Computed values of maximum atomic spin moment and Fermi velocity for crystals of three elements

My calculations with LAK in VASP gave the maximum atomic spin moment and Fermi velocity of the 11 crystals of three elements shown in the table.

| crystal | structure | max. spin moment of an atom (μB) | mean Fermi velocity (×10⁵ m/s) |
|---|---|---|---|
| NbAlCo2 | Heusler | 1.37 | 4.5 |
| TiCuMo | half-Heusler | 1.70 | 3.1 |
| LiVO2 | P4/mmm | 1.91 | 3.7 |
| CoNiSi | half-Heusler | 2.01 | 3.5 |
| AlCoNi | half-Heusler | 2.04 | 2.8 |
| AlCu2Mo | F-43m | 2.10 | 5.7 |
| AlCoRu | half-Heusler | 2.18 | 4.7 |
| AlCoPt | half-Heusler | 2.23 | 2.5 |
| FeNi2Pt | C2/m | 3.32 | 2.8 |
| NbMn2Al | Heusler | 3.63 | 4.2 |
| MnNi2Pt | C2/m | 3.90 | 3.7 |

For these crystals, knowing the Fermi velocity does not tell me much about the maximum atomic spin moment. The 3 crystals that contain platinum have a mean maximum atomic spin moment of 3.15 μB, while the others have a mean of 2.12 μB.